Computed volume per atom, effective hole mass, density and band gap for crystals that contain boron

We ran GFN1-xTB calculations in tblite 0.8.0 for 12 crystals that contain boron. The table shows the resulting volume per atom, effective hole mass, density and band gap.

| crystal | structure | volume per atom (Å³) | hole mass (mₑ) | density (g/cm³) | band gap (eV) |
|---|---|---|---|---|---|
| AlB7P8 | Fmm2 | 16.614 | 0.961 | 2.189 | 0.32 |
| BAs | wurtzite | 13.065 | 0.263 | 5.448 | 2.00 |
| AlB3P2N2 | P2_1/m | 12.968 | 1.192 | 2.391 | 0.40 |
| B6SbAsP4 | C222 | 12.842 | 0.222 | 4.153 | 1.54 |
| B4As3P | P-43m | 12.805 | 0.207 | 4.846 | 1.43 |
| AlB7P4N4 | Pmm2 | 12.687 | 2.042 | 2.312 | 0.37 |
| B4AsP3 | Cm | 12.264 | 0.283 | 3.572 | 2.29 |
| B6As5N | P31m | 11.679 | 0.326 | 5.373 | 2.06 |
| AlB3PN3 | Imm2 | 11.126 | 1.111 | 2.470 | 1.62 |
| B3P2N | P3m1 | 10.002 | 0.368 | 2.999 | 0.37 |
| B3PN2 | Cmc2_1 | 7.731 | 0.910 | 3.273 | 4.77 |
| B6PN5 | R3 | 6.879 | 1.333 | 3.337 | 6.18 |

In most cases, the crystal with the larger effective hole mass has the lower density. The trend fails for B6PN5 and AlB7P8. B6PN5 has the larger effective hole mass of the two, 1.333 mₑ against 0.961 mₑ. Still, its density is higher, at 3.337 g/cm³ against 2.189 g/cm³. A further case is BAs against B4As3P. With 0.263 mₑ, BAs's effective hole mass is larger than the 0.207 mₑ of B4As3P. Even so, BAs's density of 5.448 g/cm³ is higher than the 4.846 g/cm³ of B4As3P. Of the crystals, 5 contain arsenic. Their mean density is 4.678 g/cm³, against 2.710 g/cm³ for the others.